The table lists mean nearest-neighbour distance and minimum direct gap for 12 single layers, calculated with PBE in VASP.

```
crystal,mean nearest-neighbour distance (Å),minimum direct gap (eV)
HgI2,3.07,1.6
AlSbTe2Se,2.84,1.2
GaBi3Te3Se3,2.83,0.8
ZrHfTe2Se2,2.76,0.2
ScSbAs2Te4Se2,2.74,0.7
WMoTe2Se2,2.61,1.2
InBiPF,2.56,1.0
AlGaIn4Se6,2.56,1.6
LiInCl4,2.54,3.5
GaIn3S4,2.47,1.8
Hg2WO4,1.94,2.6
GaN,1.85,2.5
```

In most pairs, the crystal with the larger mean nearest-neighbour distance has the smaller minimum direct gap. The tendency does not hold for HgI2 and ScSbAs2Te4Se2. The mean nearest-neighbour distance of HgI2 is larger, at 3.07 Å against 2.74 Å, but its minimum direct gap is larger: 1.6 eV against 0.7 eV.